# Table of elastic constant C44, shear modulus and density of states near the Fermi level for crystals of space group P-3m1

I calculated elastic constant C44, shear modulus and density of states near the Fermi level for 14 crystals of space group P-3m1 with PBEsol, using the unnamed code. The results are collected in the table below.

```
crystal   C44 (GPa)  shear modulus (GPa)  DOS within 0.2 eV of the Fermi level (states/eV per atom)
Hf2TiC2N      208.2                  200                                                       0.18
AlWN2         201.4                  214                                                       0.23
Zr2NbC2N      210.1                  188                                                       0.27
Zr2NbCN2      209.8                  174                                                       0.31
Ta2NbC3       269.3                  228                                                       0.32
ZrMo3N4       261.9                  219                                                       0.38
Zr4Al2CN      106.5                   96                                                       0.39
In2CuAg        33.9                   13                                                       0.42
Ti3Al2Mo       67.0                   70                                                       0.45
Pd3Si2         28.2                   34                                                       0.49
TaMo2         122.3                  107                                                       0.50
HfMo2C3       164.5                  149                                                       0.51
LaSi2Ge2       63.3                   33                                                       0.55
CoCuSn2        70.0                   48                                                       0.64
```

Of all the crystals, CoCuSn2 has the highest density of states near the Fermi level, at 0.64 states/eV per atom, and Hf2TiC2N has the lowest, at 0.18 states/eV per atom. As a rule, the shear modulus is lower where the density of states near the Fermi level is higher, though not in every case. This does not hold for HfMo2C3 and In2CuAg. Although HfMo2C3 has the higher density of states near the Fermi level (0.51 states/eV per atom against 0.42 states/eV per atom), its shear modulus of 149 GPa is higher than that of In2CuAg, 13 GPa. The mean density of states near the Fermi level is 0.29 states/eV per atom for the 6 crystals that contain nitrogen and 0.48 states/eV per atom for those that do not.